Computed distance to the site's neighbours and change in volume per atom of selected point defects in crystals that contain molybdenum

The distance to the site's neighbours and change in volume per atom in this table were calculated for 14 point defects in crystals that contain molybdenum with PBEsol. The calculations were run in VASP 6.6.1.

| crystal | crystal structure | defect | mean distance to neighbours (Å) | change in volume (%) |
|---|---|---|---|---|
| Ti3MoSi4 | Pm | 12.5% Sn | 2.73 | 4.608 |
| TaCo2Mo | Cmmm | 25% Pd | 2.68 | 4.515 |
| MoSiC2 | R3m | In-doped, cell of 28 atoms | 2.20 | 2.963 |
| WMo3N4 | P-6m2 | 6.25% S | 2.30 | 2.772 |
| Ti2Mo5 | Fmmm | 20% Ta | 2.78 | 2.443 |
| InMo6Se8 | R-3 | Br-doped, cell of 30 atoms | 2.55 | 0.845 |
| PtMo | Pmma | 12.5% Au | 2.79 | 0.819 |
| WMo3 | Immm | 3.7% Ta | 2.74 | 0.368 |
| NbW2Mo | Pmmm | 25% Ta | 2.75 | -0.013 |
| HfMo2 | cubic Laves | Re-doped, cell of 24 atoms | 2.65 | -0.152 |
| Al4RuMo | Cmmm | Si-doped, cell of 36 atoms | 2.82 | -0.448 |
| BaSrNiMoO6 | F-43m | Al-doped, cell of 40 atoms | 1.95 | -0.603 |
| ReMoTe2S2 | Imm2 | As-doped, cell of 24 atoms | 2.61 | -0.742 |
| MoSiSn | P3_212 | 11.1% Al | 2.70 | -1.359 |

For the crystals listed, the distance to the site's neighbours and the change in volume per atom appear to be unrelated in any clear way. TaCo2Mo with 25% Pd and MoSiSn with 11.1% Al differ little in distance to the site's neighbours (2.68 Å and 2.70 Å) but clearly in change in volume per atom (4.515 % and -1.359 %).